### Formation energy, bulk modulus, Young's modulus and mean nearest-neighbour distance of crystals that contain tin

Listed here are 17 crystals that contain tin together with their formation energy, bulk modulus, Young's modulus and mean nearest-neighbour distance. The values come from PET-OMat-S calculations run in UPET.

```
crystal         structure  formation energy (eV/atom)  bulk modulus (GPa)  Young's modulus (GPa)  mean nearest-neighbour distance (Å)
Rh4SnAs              R-3m                       -0.28                 165                    112                                 2.48
Ni3Pd3Sn2            Pmm2                       -0.28                 152                    115                                 2.66
Mg2SiSnN4              Pc                       -0.77                 139                    195                                 1.92
LiPd2Sn           Heusler                       -0.66                 106                     50                                 2.75
Si3Ge3Sn2C2            Cm                        0.34                  86                    128                                 2.14
Si14GeSn            P-42m                        0.04                  81                    136                                 2.39
Ag5AuSn2             Pmm2                       -0.05                  78                     41                                 2.96
InNiSn       half-Heusler                       -0.20                  78                     90                                 2.70
Si3Sn               P-4m2                        0.13                  69                    106                                 2.45
In3Cu3AgSn           Pmm2                        0.03                  63                     56                                 2.67
Si2Ge4Sn3C           Imm2                        0.20                  62                     97                                 2.31
Si4Ge7Sn               Cm                        0.05                  62                    108                                 2.44
In4CuAuSn4             C2                       -0.06                  48                     36                                 2.80
Ge3Sn2S5             C2/m                       -0.28                  46                     74                                 2.67
Hg2SnTe2Se          P-3m1                       -0.12                  43                     30                                 3.03
Zr2TiSnS8            C2/m                       -1.14                  40                     62                                 2.51
Sn4TeSe2S5             Cm                       -0.33                  35                     53                                 2.66
```

Among these crystals, Hg2SnTe2Se has the largest mean nearest-neighbour distance (3.03 Å) and Mg2SiSnN4 the smallest (1.92 Å). As a rule, the Young's modulus is lower where the mean nearest-neighbour distance is larger, though the trend is not strict. One exception is Ni3Pd3Sn2. Its mean nearest-neighbour distance of 2.66 Å is larger than the 2.31 Å of Si2Ge4Sn3C, but its Young's modulus, 115 GPa, is higher than that of Si2Ge4Sn3C, 97 GPa.